This table covers 17 crystals that contain barium. For each crystal it gives the volume per atom and band gap. The values come from calculations with r2SCAN in VASP 6.6.1.

| crystal | structure | volume per atom (Å³) | band gap (eV) |
|---|---|---|---|
| BaRh2Sb2 | I4/mmm | 25.0 | 0.00 |
| Ba2TiNbS6 | P-3m1 | 23.5 | 0.00 |
| Ba3Ge7Pb2 | C2/m | 27.5 | 0.00 |
| BaCaZrNbO6 | Cm | 13.9 | 0.00 |
| BaCaPd4P4 | I4/mmm | 18.1 | 0.00 |
| Ba2FeMoO6 | Fm-3m | 13.1 | 0.00 |
| Ba2AuAs | Heusler | 31.7 | 0.83 |
| BaSbO3 | C2/m | 15.2 | 0.91 |
| Ba3BiN | P6_3/mmc | 34.4 | 1.13 |
| Ba2TaGaO6 | P4/mmm | 13.3 | 1.58 |
| BaCoF4 | Cmc2_1 | 14.8 | 1.64 |
| Ba2NF | P-3m1 | 22.2 | 1.83 |
| BaCaCu4O4 | I-4m2 | 15.0 | 1.89 |
| Ba2VInO6 | Fm-3m | 13.4 | 2.02 |
| Ba8S7O | P-3m1 | 31.1 | 2.18 |
| BaH2 | P6_3/mmc | 17.0 | 2.29 |
| Ba2CdWO6 | Fm-3m | 14.7 | 3.52 |

The volume per atom does not tell us much about the band gap here. The volume per atom ranges from 13.1 Å³ for Ba2FeMoO6 to 34.4 Å³ for Ba3BiN.